**Calculated mean nearest-neighbour distance and density for crystals that contain zirconium**

This table holds mean nearest-neighbour distance and density of 8 crystals that contain zirconium, each computed with PBE+D3(BJ) using VASP.

\begin{tabular}{lrrr}
\hline
crystal & structure & mean nearest-neighbour distance (Å) & density (g/cm³) \\
\hline
ZrTeSe & P-6m2 & 2.8058 & 6.180 \\
ZrTiI8 & P2 & 2.7162 & 5.025 \\
ZrHfSe4 & P2\_1/m & 2.6702 & 6.669 \\
ZrPtTe2Se2 & Pm & 2.6167 & 8.044 \\
ZrHf2Se4S2 & Cm & 2.5937 & 6.524 \\
ZrWTeS3 & P-6m2 & 2.5838 & 6.746 \\
ZrCl3 & P-31m & 2.5360 & 3.403 \\
ZrTaW2S8 & Pmm2 & 2.4340 & 6.637 \\
\hline
\end{tabular}

In this set, the mean nearest-neighbour distance does not follow the density in any clear way. The mean nearest-neighbour distance is largest for ZrTeSe and smallest for ZrTaW2S8, at 2.8058 Å and 2.4340 Å.